What follows is a table of 15 crystals that contain oxygen. The band gap and formation energy in it were calculated at the PBE level with GPAW 26.7.0.

| crystal | structure | band gap (eV) | formation energy (eV/atom) |
|---|---|---|---|
| Bi2Te2O | P4/nmm | 0.479 | −0.464 |
| CaPt3PbO8 | R3m | 0.389 | −1.026 |
| Zn2CdSnO4 | Amm2 | 0.312 | −1.125 |
| Si2SnCO8 | Pmmm | 0.348 | −1.238 |
| Sn2O3 | P2_1/c | 1.249 | −1.412 |
| CaSnSeO2 | Amm2 | 0.000 | −1.425 |
| Ti2AlIn3O9 | P-3m1 | 0.000 | −1.966 |
| SrMnO3 | P6_3/mmc | 0.552 | −2.238 |
| CaLaTlMoO6 | F-43m | 1.540 | −2.242 |
| HfGeO4 | Pmmm | 0.974 | −2.416 |
| Sr2HfPbO6 | Pmm2 | 0.787 | −2.444 |
| BaTiSO2 | Pm | 1.751 | −2.511 |
| HfWO5 | Pc | 0.926 | −2.604 |
| BaHfAl2O6 | R3 | 4.316 | −2.910 |
| Y3TaO7 | Cmmm | 3.371 | −3.369 |

On the whole, formation energy and band gap move in opposite directions here. Where the formation energy is higher, the band gap is usually smaller. Bi2Te2O and CaSnSeO2 go against the trend. The formation energy is higher for Bi2Te2O (−0.464 eV/atom versus −1.425 eV/atom), but the band gap of Bi2Te2O (0.479 eV) is larger than that of CaSnSeO2 (0.000 eV).

In this set, Bi2Te2O has the highest formation energy, −0.464 eV/atom, and Y3TaO7 the lowest, −3.369 eV/atom. The mean formation energy is −1.300 eV/atom for the 4 crystals that contain tin and −2.199 eV/atom for all the others.